## Computed electron mean free path at 300 K, product of resistivity and mean free path, minimum optical phonon frequency and basal-plane phonon-limited resistivity at 300 K of crystals that contain lanthanum

We calculate the electron mean free path at 300 K, product of resistivity and mean free path, minimum optical phonon frequency and basal-plane phonon-limited resistivity at 300 K of 15 crystals that contain lanthanum with PBEsol in the unnamed plane-wave code and collect the values in the table below.

```
crystal   structure  electron mean free path at 300 K (nm)  resistivity × mean free path (×10⁻¹⁶ Ω m²)  min. optical phonon at Γ (cm⁻¹)  basal-plane phonon-limited resistivity at 300 K (μΩ cm)
LaGa3Rh        I4mm                                   4.07                                      11.530                               68                                                     28.9
LaCo2B2      I4/mmm                                   7.28                                      13.761                              126                                                     25.1
LaCd2Ge2      P-3m1                                   8.31                                      15.421                               61                                                     19.8
LaRu2Ge2     I4/mmm                                   9.56                                      16.284                              105                                                     28.7
LaGe2      I4_1/amd                                   5.02                                      17.074                               56                                                     45.9
LaMg2Ge2      P-3m1                                   7.99                                      15.547                              107                                                     21.2
LaHfN2         R-3m                                   8.75                                      13.398                              104                                                     14.2
LaGa3Pt        I4mm                                   6.07                                      14.922                               65                                                     25.9
LaAlGa        P-6m2                                   4.46                                      17.791                               79                                                     34.8
LaAl2Ge2      P-3m1                                   8.28                                      17.595                              100                                                     15.8
La3Sb2S       P-3m1                                   7.25                                      31.341                               75                                                     39.4
LaGa2      I4_1/amd                                   2.03                                      15.641                               51                                                     89.1
LaCu2        P6/mmm                                   6.47                                      10.978                              122                                                     15.6
LaSi2Ge2      P-3m1                                   3.91                                      11.486                               94                                                     29.3
LaSi2      I4_1/amd                                   6.38                                      12.088                              113                                                     21.0
```

LaGa2 shows the shortest electron mean free path at 300 K, 2.03 nm, and LaRu2Ge2 the longest, 9.56 nm. Crystals with a higher basal-plane phonon-limited resistivity at 300 K mostly have a shorter electron mean free path at 300 K.

Compare LaRu2Ge2 with LaCu2: LaRu2Ge2 has the higher basal-plane phonon-limited resistivity at 300 K (28.7 μΩ cm versus 15.6 μΩ cm) but the longer electron mean free path at 300 K (9.56 nm versus 6.47 nm). LaGa3Rh and LaRu2Ge2 have nearly the same basal-plane phonon-limited resistivity at 300 K (28.9 μΩ cm and 28.7 μΩ cm) but clearly different electron mean free paths at 300 K (4.07 nm and 9.56 nm). We split the table: the 4 crystals that contain gallium average 4.16 nm in electron mean free path at 300 K, the others 7.20 nm.